# Volume per atom and formation energy of crystals that contain antimony

Each row of the table is one of 16 crystals that contain antimony. The columns give the volume per atom and formation energy from MACE-MPA-0+D3(BJ) calculations. MACE was used for all of them.

| crystal | volume per atom (Å³) | formation energy (eV/atom) |
|---|---|---|
| K3Ca2SbO6 (Fddd) | 14.98 | -2.2977 |
| TaSbO4 (Cmmm) | 13.84 | -2.2545 |
| NaSbO2 (C2/c) | 15.11 | -1.7282 |
| Sn4BiSb3O14 (R-3m) | 13.43 | -1.6680 |
| HfSb2H2O6 (P-3m1) | 14.84 | -1.5273 |
| La4Pt4BiSb3 (P-43m) | 25.89 | -1.1157 |
| Al3SbAsP (Cm) | 23.45 | -0.3415 |
| Ga6SbAsP4 (Cm) | 21.86 | -0.3369 |
| Bi4Sb4Te5SeS6 (Pm) | 28.23 | -0.3307 |
| Al3GaSbAs3 (Cm) | 24.00 | -0.3146 |
| Sb2Se3 (Pnma) | 27.37 | -0.2901 |
| Ga5SbAs4 (R3m) | 23.92 | -0.2565 |
| Ga3SbAs2 (Cc) | 24.71 | -0.2321 |
| BiSbTe3 (C2/m) | 32.82 | -0.1962 |
| In3SbAsP (Imm2) | 29.61 | -0.1154 |
| In4SbAsP2 (R3m) | 28.60 | -0.1133 |

BiSbTe3 has the largest volume per atom here, 32.82 Å³. Sn4BiSb3O14 has the smallest, 13.43 Å³. A larger volume per atom usually means a higher formation energy in this table. The link is a tendency, not an exact one. An exception appears with K3Ca2SbO6 and Sn4BiSb3O14. Of the two, K3Ca2SbO6 has the larger volume per atom: 14.98 Å³ versus 13.43 Å³. Its formation energy, however, is lower: -2.2977 eV/atom versus -1.6680 eV/atom. La4Pt4BiSb3 and Ga5SbAs4 give another counterexample. Here La4Pt4BiSb3 has a larger volume per atom than Ga5SbAs4, at 25.89 Å³ versus 23.92 Å³. But the formation energy of La4Pt4BiSb3 is lower, at -1.1157 eV/atom versus -0.2565 eV/atom. Split the table into two groups. The 5 crystals that contain oxygen average 14.44 Å³ in volume per atom. The rest average 26.41 Å³. These results do not tell us which crystals can be made. Some of the crystals exist only on paper.